The table below lists the formation energy and elastic constant C12 of 21 crystals of space group R-3m, all calculated with SevenNet-l3i5 in SevenNet.

```
crystal    formation energy (eV/atom)  C12 (GPa)
Nb5C2N3                         -0.78        190
ZrGeN2                          -0.41        164
Zr2NO                           -2.09        163
FeCoSi4                         -0.46        163
NbAlO2                          -1.87        160
HfGeN2                          -0.55        157
AlAuO2                          -1.62        138
Ga2Fe3Co3                       -0.16        134
Mn3Fe3Ge2                       -0.15        133
V2GaAg4Si                        0.25        123
Ge3Sn3N8                         0.16        108
GaCuF4                          -1.89        104
ScNbC2                          -0.63        102
Pd3Bi2O2                        -0.24         84
Sn2CO                            0.27         84
TiSnO2                          -2.06         81
ScAuF4                          -2.65         65
La2HC                           -0.34         37
Sn2SeO3                         -1.13         35
Ge2SeS                          -0.19         30
Sn2SeS3                         -0.36         19
```

The elastic constant C12 does not follow the formation energy in any obvious way across this set of crystals.